**Calculated formation energy and volume per atom for crystals that contain nitrogen**

The following 15 crystals that contain nitrogen were calculated with PET-OMat-S+D3(BJ). The program was UPET 0.3.1. The table shows their formation energy and volume per atom.

<table>
<tr><th>crystal</th><th>formation energy (eV/atom)</th><th>volume per atom (Å³)</th></tr>
<tr><td>YAl5N6 (P-3m1)</td><td>-1.3574</td><td>9.16</td></tr>
<tr><td>ScAlN2 (R-3m)</td><td>-1.7071</td><td>9.73</td></tr>
<tr><td>Sc3Al3InN7 (I4mm)</td><td>-1.3751</td><td>10.34</td></tr>
<tr><td>ScGaN2 (R-3m)</td><td>-1.1277</td><td>10.39</td></tr>
<tr><td>ScAlInN3 (Imm2)</td><td>-1.0061</td><td>10.80</td></tr>
<tr><td>Li3InN2 (I4_1/amd)</td><td>-0.2695</td><td>11.10</td></tr>
<tr><td>Sc2GaIn2N5 (Cm)</td><td>-0.7847</td><td>11.52</td></tr>
<tr><td>V3Al3N8 (Pm)</td><td>-0.8690</td><td>11.71</td></tr>
<tr><td>Sc2In2BN5 (Cm)</td><td>-0.7186</td><td>12.17</td></tr>
<tr><td>Hf2CN4 (P-3m1)</td><td>-1.2818</td><td>12.19</td></tr>
<tr><td>Mg2SiSnN4 (I-4)</td><td>-0.8979</td><td>12.21</td></tr>
<tr><td>ScGaN2 (R3m)</td><td>-1.1062</td><td>12.98</td></tr>
<tr><td>GaInN2 (R3m)</td><td>-0.2577</td><td>13.61</td></tr>
<tr><td>Ga3As2N (I-4m2)</td><td>-0.1642</td><td>18.52</td></tr>
<tr><td>AsPN2Cl4 (Cm)</td><td>-0.5194</td><td>23.61</td></tr>
</table>

The volume per atom reaches its maximum for AsPN2Cl4 and its minimum for YAl5N6. The two values are 23.61 Å³ and 9.16 Å³. A trend is visible. Crystals with a higher formation energy mostly show a larger volume per atom. Compare Li3InN2 and ScGaN2 (R3m). The formation energy of Li3InN2 is higher, at -0.2695 eV/atom against -1.1062 eV/atom. Yet its volume per atom is smaller: 11.10 Å³ against 12.98 Å³. Of the crystals listed, 5 contain aluminium. Their mean volume per atom is 10.35 Å³. The mean for the remainder is 13.83 Å³.